This memo covers 13 crystals that contain niobium. Their maximum zone-centre phonon frequency without LO shift and density were calculated with UPET 0.3.1 using PET-OMAD-S, and the results are tabulated below. Unlike the other columns, the mean atomic mass is fixed by the formula and not calculated.

```
crystal           mean atomic mass (u)  max. phonon at Γ, no LO shift (cm⁻¹)  density (g/cm³)
TiNbAl4 (Amm2)                      41                                   346              4.3
Nb2BiSbO10 (Pm)                     48                                   833              5.7
Ta2Nb2AsP3 (C2)                     89                                   392              9.3
Nb2AsP (Pmm2)                       73                                   363              7.4
TaNbP2 (P4/mmm)                     84                                   371              8.8
Nb6AlPt (Pm-3)                      97                                   275              9.6
ZrNbN2 (P4/mmm)                     53                                   509              7.9
NbAlIr2 (P4/mmm)                   126                                   359             14.5
NbAlO4 (P2/c)                       31                                   820              5.1
NbWO4 (I-4m2)                       57                                   601              8.4
Ti3NbSi3Ge (Pm)                     49                                   392              5.5
Ta2NbW3 (Cmmm)                     168                                   209             16.9
ZrNb2PdSi4 (Pm)                     62                                   427              6.7
```

- Nb2BiSbO10 shows the highest maximum zone-centre phonon frequency without LO shift in the table, at 833 cm⁻¹, whilst Ta2NbW3 shows the lowest, at 209 cm⁻¹.
- The data suggest that the maximum zone-centre phonon frequency without LO shift is generally lower for crystals with a higher mean atomic mass.
- Compare ZrNb2PdSi4 with TiNbAl4: mean atomic mass 62 u against 41 u, maximum zone-centre phonon frequency without LO shift 427 cm⁻¹ against 346 cm⁻¹. Here the higher mean atomic mass comes with a higher maximum zone-centre phonon frequency without LO shift, contrary to the tendency.
- Averaged over the 3 crystals that contain oxygen, the maximum zone-centre phonon frequency without LO shift is 751 cm⁻¹. For the others the mean is 364 cm⁻¹.